This table covers 6 crystals that contain tungsten. The columns give degree of spin polarisation near the Fermi level, maximum atomic spin moment and density of states near the Fermi level, calculated with LDA using VASP. The geometries used here were relaxed with PBE+D3(BJ) first. No calculation was needed for the mean atomic mass. The formula gives it.

| crystal | structure | mean atomic mass (u) | degree of spin polarisation (%) | max. spin moment of an atom (μB) | DOS within 0.2 eV of the Fermi level (states/eV per atom) |
|---|---|---|---|---|---|
| CrWAs2Cl2 | P-6m2 | 76 | 5.8 | 0.248 | 0.78 |
| RuWO4 | P-6m2 | 58 | 8.7 | 0.333 | 0.69 |
| VWSeS3 | P3m1 | 68 | 9.6 | 0.388 | 0.47 |
| VWSe4 | P-6m2 | 92 | 14.3 | 0.523 | 0.46 |
| VWTe2S2 | P-6m2 | 92 | 19.9 | 0.637 | 0.49 |
| CrWGe2Te6 | R3 | 115 | 30.8 | 2.987 | 0.50 |

Sorted by the maximum atomic spin moment, the crystals stand in exactly the same order as sorted by the degree of spin polarisation near the Fermi level. CrWGe2Te6 has the largest maximum atomic spin moment in the table, at 2.987 μB. CrWAs2Cl2 has the smallest, at 0.248 μB.